## Ionisation energy and band gap of films that contain mercury

For 7 films that contain mercury, the ionisation energy and band gap given here were calculated with PBE, using GPAW.

```
crystal            crystal structure    film  ionisation energy (eV)  band gap (eV)
ZnHgSeS(11-20)                  P3m1   8.3 Å                   5.862           1.38
Zn2Hg2SeS3(11-20)               P3m1  10.2 Å                   5.707           1.19
ZnHg2SeS2(11-20)                P3m1  10.4 Å                   5.548           0.80
Hg2PBr(11-20)                    R3m   8.7 Å                   5.410           1.32
HgZnTe2(11-20)                  P3m1   9.0 Å                   5.263           1.24
ZnHg2Te2Se(100)                I-4m2   9.0 Å                   5.120           0.72
HgTe(110)                zinc blende   7.0 Å                   4.980           0.76
```

With 5.862 eV, ZnHgSeS(11-20) shows the highest ionisation energy of the set, while HgTe(110), with 4.980 eV, shows the lowest. For most pairs of crystals in the table, the one with the larger band gap also has the higher ionisation energy.

An exception is Hg2PBr(11-20) compared with Zn2Hg2SeS3(11-20): its band gap is larger, 1.32 eV against 1.19 eV, yet its ionisation energy, 5.410 eV, is lower than the 5.707 eV of Zn2Hg2SeS3(11-20). The same departure is seen for HgZnTe2(11-20) relative to ZnHg2SeS2(11-20): with 1.24 eV against 0.80 eV, HgZnTe2(11-20) has the larger band gap, and yet its ionisation energy (5.263 eV) is lower than that of ZnHg2SeS2(11-20) (5.548 eV). Averaged over the 3 crystals that contain sulfur, the ionisation energy is 5.706 eV. For the others it is 5.193 eV.